The lattice parameter a and formation energy in this table were calculated for 10 crystals of space group Pmm2 that contain ruthenium with SevenNet-0. The calculations were run in SevenNet.

```
crystal      a (Å)  formation energy (eV/atom)
CoRu11        2.74                        0.04
IrRu3         2.76                       −0.04
Ru11Mo        2.76                        0.00
RhRu11        2.77                        0.00
Cr2RuMoN4     2.78                       −0.14
RuW2MoC4      2.93                        0.14
Al6Ni3Rh2Ru   3.06                       −0.83
TiRuPb2O6     3.95                       −1.66
Ba2TiRuO6     4.03                       −2.46
ZrRuPb2O6     4.12                       −1.69
```

ZrRuPb2O6 shows the largest lattice parameter a in the table (4.12 Å), while the smallest belongs to CoRu11 (2.74 Å). In general, the formation energy tends to be lower where the lattice parameter a is larger, though not in every case. Not every pair follows the pattern. For RuW2MoC4 and IrRu3, the lattice parameters a are 2.93 Å and 2.76 Å, so RuW2MoC4 has the larger lattice parameter a, yet the formation energies are 0.14 eV/atom and −0.04 eV/atom, and the formation energy of RuW2MoC4 is the higher one.